We report the density, Young's modulus and lattice parameter a of 11 crystals with the rock-salt structure, calculated at the PET-OMat-S level with UPET 0.3.1.

| crystal | density (g/cm³) | Young's modulus (GPa) | a (Å) |
|---|---|---|---|
| NaBr | 3.1 | 29.36 | 6.0368 |
| NaH | 1.4 | 43.18 | 4.8310 |
| SiSn | 5.4 | 47.31 | 5.6601 |
| SnSe | 5.9 | 58.14 | 6.0567 |
| CaTe | 4.2 | 58.67 | 6.3996 |
| ZrSi | 5.0 | 110.57 | 5.3997 |
| LaN | 6.8 | 164.88 | 5.3079 |
| HfP | 9.7 | 189.07 | 5.2363 |
| HfB | 11.2 | 221.78 | 4.8271 |
| TbN | 9.5 | 288.38 | 4.9433 |
| CrC | 6.3 | 442.85 | 4.0694 |

Across the table, the density spans from 1.4 g/cm³ in NaH up to 11.2 g/cm³ in HfB. In broad terms, the density tends to be higher where the Young's modulus is higher. Comparing CrC with HfP illustrates a departure from the trend. With a Young's modulus of 442.85 GPa against 189.07 GPa, CrC might be expected to follow the pattern, yet its density of 6.3 g/cm³ is lower than the 9.7 g/cm³ found for HfP.